Here we compare 6 films that contain titanium by their work function and density of states near the Fermi level. The values are not measured but calculated, with BLYP in SIESTA 5.4.2. Before these calculations, the structures were relaxed with r2SCAN.

| crystal | crystal structure | film | work function (eV) | DOS within 0.2 eV of the Fermi level (states/eV per atom) |
|---|---|---|---|---|
| Ti2N(001) | rutile | 6.0 Å | 2.2 | 1.04 |
| Ti5MoN6(100) | C2/m | 8.9 Å | 2.8 | 0.51 |
| HfTiCN(110) | P4/mmm | 4.4 Å | 2.4 | 0.34 |
| TiNbO4(100) | I-4m2 | 7.8 Å | 3.4 | 0.39 |
| ZrTi2N3(10-10) | P-3m1 | 10.6 Å | 3.2 | 0.50 |
| TiTaSi2(11-20) | R-3m | 3.6 Å | 3.9 | 0.66 |

The density of states near the Fermi level ranges from 0.34 states/eV per atom for HfTiCN(110) to 1.04 states/eV per atom for Ti2N(001). In this table, work function and density of states near the Fermi level show no clear relation to each other.